Crystals that contain rhenium: volumes per atom

The table lists volumes per atom for 8 crystals that contain rhenium, calculated with RPBE in SIESTA. The atomic mass column is taken from the chemical formula alone.

```json
[
  {"crystal": "Re2MoO9 (P4/mmm)", "volume per atom (Å³)": 13.757, "mean atomic mass (u)": 51},
  {"crystal": "ReW2Mo (Ama2)", "volume per atom (Å³)": 16.148, "mean atomic mass (u)": 162},
  {"crystal": "NiReSb (half-Heusler)", "volume per atom (Å³)": 17.481, "mean atomic mass (u)": 122},
  {"crystal": "Re2WMo5 (P-4m2)", "volume per atom (Å³)": 16.031, "mean atomic mass (u)": 130},
  {"crystal": "Al2Re (CdI2 type)", "volume per atom (Å³)": 14.756, "mean atomic mass (u)": 80},
  {"crystal": "ReW3 (Pm-3n)", "volume per atom (Å³)": 16.231, "mean atomic mass (u)": 184},
  {"crystal": "ReMo3 (Pm-3n)", "volume per atom (Å³)": 15.990, "mean atomic mass (u)": 119},
  {"crystal": "ReB2 (Pmmn)", "volume per atom (Å³)": 9.310, "mean atomic mass (u)": 69}
]
```

- Where the volume per atom is larger, the mean atomic mass is usually higher too.
- NiReSb does not fit this trend. Its volume per atom is larger than that of ReW2Mo (17.481 Å³ against 16.148 Å³), yet its mean atomic mass is lower (122 u against 162 u).
- The largest volume per atom belongs to NiReSb (17.481 Å³), the smallest to ReB2 (9.310 Å³).
- The volume per atom barely separates ReW3 from ReMo3 (16.231 Å³, 15.990 Å³). The mean atomic mass does: 184 u for ReW3, 119 u for ReMo3.